# Calculated values: lattice parameter a and minimum direct gap of crystals with the antifluorite structure

The table lists the calculated lattice parameter a and minimum direct gap of 9 crystals with the antifluorite structure, obtained with r2SCAN+D3(BJ) in VASP. Unlike the other columns, the mean atomic mass follows directly from the formula.

```
crystal  mean atomic mass (u)  a (Å)  minimum direct gap (eV)
K2Te                       69   8.11                     2.71
Sr2Si                      68   7.59                     0.51
Na2Te                      58   7.20                     2.77
Mg2Sn                      56   6.71                     2.11
K2Se                       52   7.62                     2.75
Mg2Ge                      40   6.32                     1.80
K2S                        37   7.35                     3.04
Mg2Si                      26   6.29                     2.49
Na2O                       21   5.45                     2.79
```

Among these crystals, K2Te has the largest lattice parameter a, at 8.11 Å, and Na2O the smallest lattice parameter a, at 5.45 Å. Crystals with a higher mean atomic mass tend to have a larger lattice parameter a. Compared with K2Se, Na2Te has the higher mean atomic mass (58 u against 52 u), yet its lattice parameter a is smaller, at 7.20 Å against 7.62 Å. The same holds for Mg2Sn and K2S: although the mean atomic mass of Mg2Sn (56 u) is higher than that of K2S (37 u), the lattice parameter a of Mg2Sn (6.71 Å) is smaller than that of K2S (7.35 Å). The 3 crystals that contain potassium have a mean lattice parameter a of 7.69 Å, the others one of 6.59 Å. For Mg2Si 6.29 Å, Mg2Ge 6.32 Å, Mg2Sn 6.71 Å, where only one element changes down a group, each step increases the lattice parameter a.